Calculated outward shift of the neighbours, gap between filled and empty levels and maximum shift of a host atom, tellurium vacancies

For 11 tellurium vacancies, the outward shift of the neighbours, gap between filled and empty levels and maximum shift of a host atom were calculated with rev-vdW-DF2 using Quantum ESPRESSO. The results are tabulated below.

```json
[
  {"crystal": "W3MoTe4Se4", "crystal structure": "P3m1", "defect": "Te vacancy (site 4 of 4), cell of 35 atoms", "mean outward shift of neighbours (Å)": -0.02, "gap between filled and empty levels (eV)": 0.00, "max. shift of a host atom (Å)": 0.03},
  {"crystal": "MoTeSe", "crystal structure": "P6_3mc", "defect": "Te vacancy, cell of 23 atoms", "mean outward shift of neighbours (Å)": -0.08, "gap between filled and empty levels (eV)": 0.17, "max. shift of a host atom (Å)": 0.09},
  {"crystal": "MoTe2", "crystal structure": "P6_3/mmc", "defect": "Te vacancy, cell of 23 atoms", "mean outward shift of neighbours (Å)": -0.09, "gap between filled and empty levels (eV)": 0.15, "max. shift of a host atom (Å)": 0.11},
  {"crystal": "Mo2Te3S", "crystal structure": "P3m1", "defect": "Te vacancy (site 2 of 3), cell of 23 atoms", "mean outward shift of neighbours (Å)": -0.10, "gap between filled and empty levels (eV)": 0.16, "max. shift of a host atom (Å)": 0.13},
  {"crystal": "Mo2Te3Se", "crystal structure": "P3m1", "defect": "Te vacancy (site 1 of 3), cell of 23 atoms", "mean outward shift of neighbours (Å)": -0.10, "gap between filled and empty levels (eV)": 0.18, "max. shift of a host atom (Å)": 0.13},
  {"crystal": "GeBiSb3Te7", "crystal structure": "P3m1", "defect": "Te vacancy (site 3 of 7), cell of 35 atoms", "mean outward shift of neighbours (Å)": -0.16, "gap between filled and empty levels (eV)": 0.14, "max. shift of a host atom (Å)": 0.17},
  {"crystal": "ScGe2SbTe5", "crystal structure": "P3m1", "defect": "Te vacancy (next to 3 Sb), cell of 35 atoms", "mean outward shift of neighbours (Å)": -0.17, "gap between filled and empty levels (eV)": 0.00, "max. shift of a host atom (Å)": 0.17},
  {"crystal": "Sc2Ge2Te5", "crystal structure": "P-3m1", "defect": "Te vacancy (next to 3 Ge and 3 Sc), cell of 35 atoms", "mean outward shift of neighbours (Å)": -0.20, "gap between filled and empty levels (eV)": 0.35, "max. shift of a host atom (Å)": 0.58},
  {"crystal": "W2Te3Se", "crystal structure": "P3m1", "defect": "Te vacancy (site 3 of 3), cell of 23 atoms", "mean outward shift of neighbours (Å)": -0.21, "gap between filled and empty levels (eV)": 0.24, "max. shift of a host atom (Å)": 0.26},
  {"crystal": "GeBi3SbTe7", "crystal structure": "P3m1", "defect": "Te vacancy (site 3 of 7), cell of 35 atoms", "mean outward shift of neighbours (Å)": -0.24, "gap between filled and empty levels (eV)": 0.38, "max. shift of a host atom (Å)": 0.25},
  {"crystal": "Te", "crystal structure": "P3_221", "defect": "Te vacancy, +1.6% biaxial strain in the (0001) plane, cell of 26 atoms", "mean outward shift of neighbours (Å)": -0.40, "gap between filled and empty levels (eV)": 0.00, "max. shift of a host atom (Å)": 0.43}
]
```

At the top of the range for outward shift of the neighbours stood the Te vacancy in W3MoTe4Se4 with −0.02 Å, and at the bottom stood the Te vacancy in Te with −0.40 Å. In most cases, a crystal with a larger outward shift of the neighbours showed a smaller maximum shift of a host atom. The Te vacancy in Sc2Ge2Te5 and the Te vacancy in GeBi3SbTe7 were one exception. Although the Te vacancy in Sc2Ge2Te5 had the larger outward shift of the neighbours (−0.20 Å, against −0.24 Å for the Te vacancy in GeBi3SbTe7), its maximum shift of a host atom of 0.58 Å was larger than the 0.25 Å of the Te vacancy in GeBi3SbTe7. For the 5 crystals that contain molybdenum, the mean outward shift of the neighbours came to −0.08 Å. For the remaining crystals it came to −0.23 Å.